Crystals that contain fluorine: calculated effective electron mass and band gap

In the following table you will find 9 crystals that contain fluorine together with their effective electron mass and band gap. All of these numbers were calculated with PBE in GPAW.

| crystal | structure | electron mass (mₑ) | band gap (eV) |
|---|---|---|---|
| ZnF2 | rutile | 0.432 | 3.46 |
| Rb2SiF6 | Fm-3m | 0.539 | 7.08 |
| HfZnF6 | Fm-3m | 0.583 | 6.14 |
| Ba4HCl4F3 | I-42m | 0.574 | 4.33 |
| KGaF4 | I4/mcm | 0.737 | 4.47 |
| Rb3NaMg4F12 | Im-3m | 0.503 | 6.69 |
| MnTlF3 | cubic perovskite | 0.505 | 1.94 |
| Rb2ClF | Pma2 | 0.495 | 4.70 |
| CsCuF2 | R-3m | 0.527 | 0.43 |

Of all the crystals here, KGaF4 has the largest effective electron mass (0.737 mₑ), while ZnF2 has the smallest (0.432 mₑ). The effective electron mass and the band gap do not appear to be related in any clear way here. In effective electron mass, Rb3NaMg4F12 and MnTlF3 are nearly twins (0.503 mₑ and 0.505 mₑ). In band gap they are not, with 6.69 eV for Rb3NaMg4F12 and 1.94 eV for MnTlF3.

I expect the band gaps from PBE to be smaller than measured ones, as they usually are.